Calculated maximum zone-centre phonon frequency without LO shift, mean nearest-neighbour distance and bulk modulus for crystals that contain arsenic

The numbers below are calculated, not measured: maximum zone-centre phonon frequency without LO shift, mean nearest-neighbour distance and bulk modulus for 11 crystals that contain arsenic, obtained with MACE-MPA-0+D3(BJ) in MACE 0.3.16.

<table>
<tr><th>crystal</th><th>structure</th><th>max. phonon at Γ, no LO shift (cm⁻¹)</th><th>mean nearest-neighbour distance (Å)</th><th>bulk modulus (GPa)</th></tr>
<tr><td>Ga3B2SbAs4</td><td>R3m</td><td>481</td><td>2.2645</td><td>67.89</td></tr>
<tr><td>Al3AsP2</td><td>Cc</td><td>426</td><td>2.3696</td><td>99.28</td></tr>
<tr><td>Al8As5P3</td><td>P2</td><td>410</td><td>2.3942</td><td>94.00</td></tr>
<tr><td>Ga5InAs3P3</td><td>Pm</td><td>364</td><td>2.4013</td><td>76.83</td></tr>
<tr><td>Al5Sb2As3</td><td>R3m</td><td>361</td><td>2.4851</td><td>73.81</td></tr>
<tr><td>Al2GaIn2As5</td><td>Cm</td><td>350</td><td>2.4842</td><td>69.75</td></tr>
<tr><td>Al3Ga2Sb2As3</td><td>Cm</td><td>344</td><td>2.4920</td><td>67.93</td></tr>
<tr><td>GaIn3As2P2</td><td>P-4m2</td><td>329</td><td>2.5345</td><td>66.18</td></tr>
<tr><td>Mg2AsCl</td><td>P3m1</td><td>322</td><td>2.5318</td><td>51.08</td></tr>
<tr><td>In4SbAs2P</td><td>P3m1</td><td>316</td><td>2.6371</td><td>55.57</td></tr>
<tr><td>Bi4As2Se3</td><td>P-3m1</td><td>164</td><td>2.8981</td><td>42.54</td></tr>
</table>

- The bulk modulus ranges from 42.54 GPa for Bi4As2Se3 up to 99.28 GPa for Al3AsP2.
- Bulk modulus and maximum zone-centre phonon frequency without LO shift broadly move in the same direction in this set: a higher bulk modulus tends to come with a higher maximum zone-centre phonon frequency without LO shift.
- For Ga5InAs3P3 and Ga3B2SbAs4, the bulk modulus is 76.83 GPa and 67.89 GPa, and the maximum zone-centre phonon frequency without LO shift is 364 cm⁻¹ and 481 cm⁻¹. Here the crystal with the higher bulk modulus has the lower maximum zone-centre phonon frequency without LO shift, against the tendency.
- The bulk modulus hardly separates Ga3B2SbAs4 (67.89 GPa) from Al3Ga2Sb2As3 (67.93 GPa), but the maximum zone-centre phonon frequency without LO shift does: 481 cm⁻¹ for the first and 344 cm⁻¹ for the second.
- The 5 crystals that contain aluminium have a mean bulk modulus of 80.95 GPa, and the rest have a mean of 60.02 GPa.